**Calculated ionisation energy, minimum direct gap and electron affinity for single layers that contain chlorine**

This entry covers 6 single layers that contain chlorine. Their ionisation energy, minimum direct gap and electron affinity come from AM05 calculations run in SIESTA.

```
crystal   ionisation energy (eV)  minimum direct gap (eV)  electron affinity (eV)
TiRuCl6                      5.6                    0.907                    4.82
NiRuCl6                      6.1                    0.419                    5.66
AlClO                        7.5                    6.303                    1.53
ZnCd3Cl8                     7.7                    4.303                    3.38
ZnCl2                        7.9                    5.003                    2.91
MgCl2                        8.2                    6.312                    1.92
```

In general, where the minimum direct gap is larger, the electron affinity is smaller, with some exceptions. MgCl2 and AlClO go against this: MgCl2 has a minimum direct gap of 6.312 eV and AlClO one of 6.303 eV, but the electron affinity is 1.92 eV for MgCl2 and 1.53 eV for AlClO, so that of MgCl2 is larger.